**Table of band gaps for crystals of space group P-4m2**

Calculations with HSE06 in the unnamed code were carried out for 15 crystals of space group P-4m2, and the resulting band gaps are tabulated below. All structures had been relaxed with r2SCAN before the values were calculated. Values of the mean atomic mass derive from the formula rather than from the calculations. Calculations of this kind do not establish that every crystal listed can be synthesised, and some are known only as hypothetical structures.

\begin{tabular}{lrr}
\hline
crystal & band gap (eV) & mean atomic mass (u) \\
\hline
Al2GaInP4 & 2.3 & 45 \\
ScNbO4 & 3.3 & 34 \\
TaPt2Mo5 & 0.0 & 131 \\
Ti2Al2NiCu2Pt & 0.0 & 66 \\
Zr2GaSb3 & 0.0 & 103 \\
CsKNa2Se2 & 2.4 & 63 \\
LuNbO4 & 3.0 & 55 \\
TiIr2Mo5 & 0.0 & 114 \\
Al2WMo5 & 0.0 & 90 \\
TiGe3O8 & 5.6 & 33 \\
YNbO4 & 3.1 & 41 \\
ZnCdO2 & 1.5 & 52 \\
Al2GaInSb4 & 1.1 & 91 \\
LaNbO4 & 2.8 & 49 \\
CaZnO2 & 2.7 & 34 \\
\hline
\end{tabular}

A tendency is seen for the band gap to be smaller in crystals whose mean atomic mass is higher. This does not hold for LuNbO4 and Al2GaInP4. The mean atomic mass of LuNbO4 is higher, 55 u against 45 u, while its band gap is larger, 3.0 eV against 2.3 eV. In addition, CsKNa2Se2 deviates from the tendency when compared with ZnCdO2. Its mean atomic mass is higher (63 u compared with 52 u), whereas its band gap is larger than that of ZnCdO2 (2.4 eV compared with 1.5 eV). The mean band gap is 3.1 eV for the 7 crystals that contain oxygen and 0.7 eV for all others in the table.